The table below lists band gap and effective electron mass for 6 crystals of space group P6_3/mmc, calculated with r2SCAN in VASP. Before these calculations, the structures were relaxed with PBEsol, which is not the method used here. The mean atomic mass requires no calculation of the kind described here. It is fixed by the formula.

```
crystal  band gap (eV)  electron mass (mₑ)  mean atomic mass (u)
NaNbSe2          0.712                 0.5                  68.5
GaInO3           2.171                 0.2                  46.5
AlAgO2           1.991                 0.5                  41.7
LiNbO2           1.819                 1.6                  33.0
NaO              2.434                 0.8                  19.5
LiO              2.849                 0.9                  11.5
```

Among these crystals the band gap is largest for LiO (2.849 eV) and smallest for NaNbSe2 (0.712 eV). The data indicate that a lower mean atomic mass is usually found alongside a larger band gap. Compared with LiNbO2, GaInO3 has a larger band gap, 2.171 eV against 1.819 eV. Its mean atomic mass, however, is higher: 46.5 u against 33.0 u.